This table reports calculated outward shift of the neighbours, maximum atomic spin moment and defect formation energy for 7 point defects in crystals that contain cobalt. All values come from PBEsol calculations performed in VASP.

```
crystal     crystal structure                                                                         defect  mean outward shift of neighbours (Å)  max. spin moment of an atom (μB)  defect formation energy (eV)
GaFe2Co3               P4/mmm                                            Ga-on-Fe antisite, cell of 24 atoms                                  0.03                               2.7                         −0.66
TaCo3              Cu3Au type                                            Co-on-Ta antisite, cell of 32 atoms                                 −0.07                               1.9                          1.18
Co2Sb                  P4/nmm                             Sb-on-Co antisite (12-fold site), cell of 24 atoms                                  0.08                               0.9                          1.89
TiCo2Sn               Heusler                                            Sn-on-Ti antisite, cell of 32 atoms                                  0.02                               1.0                          2.25
CoNi2O3                 P-3m1                                                   Co vacancy, cell of 23 atoms                                  0.15                               2.2                         −1.03
CoSi2                    R-3m  Co-on-Si antisite, −2.25% biaxial strain in the (111) plane, cell of 24 atoms                                 −0.01                               0.0                          2.81
Al4CoNiRu2               R-3m                              Co-on-Al antisite (8-fold site), cell of 32 atoms                                 −0.01                               1.7                          2.18
```

The highest defect formation energy in the table belongs to the Co-on-Si antisite in CoSi2, with 2.81 eV. At the other end of the range lies the Co vacancy in CoNi2O3, with −1.03 eV. An inverse relation between defect formation energy and maximum atomic spin moment is apparent. Crystals whose defect formation energy is higher generally have a smaller maximum atomic spin moment, though not in every case. The Ga-on-Fe antisite in GaFe2Co3 and the Co vacancy in CoNi2O3 go against this tendency. The Ga-on-Fe antisite in GaFe2Co3 has the higher defect formation energy of the two (−0.66 eV against −1.03 eV). Yet its maximum atomic spin moment is larger: 2.7 μB against 2.2 μB. All defects are taken as neutral. Their energies are given for atoms exchanged with the pure elements.